For each of 8 crystals of three elements, the volume per atom, minimum optical phonon frequency and refractive index were calculated with PBE using Quantum ESPRESSO and are given in the table below.

```
crystal,volume per atom (Å³),min. optical phonon at Γ (cm⁻¹),long-wavelength refractive index
Ga3AlN4 (P-43m),11.5,187.0,2.37
GaAlN2 (Pmc2_1),11.2,140.4,2.27
TaSbO5 (Pm),14.2,58.9,2.18
CaTiO3 (P4mm),12.7,138.8,2.18
MgV2O6 (C2/m),13.8,78.8,2.01
LiTaO3 (Cmcm),14.4,80.2,1.78
Rb2TeCl6 (Fm-3m),32.8,-27.5,1.76
CsMgF3 (cubic perovskite),15.4,140.5,1.56
```

The extremes of volume per atom are 32.8 Å³ for Rb2TeCl6 and 11.2 Å³ for GaAlN2. Sorting by volume per atom shows a tendency: a larger volume per atom is usually paired with a lower refractive index. Ga3AlN4 departs from the tendency relative to GaAlN2: a larger volume per atom (11.5 Å³ against 11.2 Å³) with a higher refractive index (2.37 against 2.27). Convention for the table: an imaginary phonon frequency is reported as a negative number. Its presence means the structure, in this form, is not stable.